Listed here are 10 crystals of space group Cm that contain nitrogen with their minimum optical phonon frequency and volume per atom. All values were calculated with SevenNet-l3i5 in SevenNet 0.13.0.

\begin{tabular}{lrr}
\hline
crystal & min. optical phonon at Γ (cm⁻¹) & volume per atom (Å³) \\
\hline
TaNb2CN2 & 141.46 & 11.24 \\
YAlGa4N6 & 130.98 & 12.49 \\
Al4GaInN6 & 110.91 & 11.62 \\
AlGa5SbN5 & 55.44 & 14.79 \\
AlGa5N6 & 137.15 & 11.56 \\
TiTa2CN2 & 93.39 & 11.47 \\
AlGaIn3P3N2 & 57.28 & 18.98 \\
In8SbN7 & 29.88 & 18.06 \\
AlIn4As4N & 29.49 & 24.42 \\
In5BN6 & 84.30 & 13.95 \\
\hline
\end{tabular}

Crystals with a higher minimum optical phonon frequency mostly have a smaller volume per atom. For YAlGa4N6 and TiTa2CN2, the tendency is reversed. Although YAlGa4N6 has the higher minimum optical phonon frequency (130.98 cm⁻¹ against 93.39 cm⁻¹), its volume per atom of 12.49 Å³ is larger than that of TiTa2CN2, 11.47 Å³. Among these crystals, the largest volume per atom belongs to AlIn4As4N, at 24.42 Å³, and the smallest to TaNb2CN2, at 11.24 Å³. In8SbN7 and AlIn4As4N have nearly the same minimum optical phonon frequency (29.88 cm⁻¹ and 29.49 cm⁻¹) but clearly different values of volume per atom (18.06 Å³ and 24.42 Å³).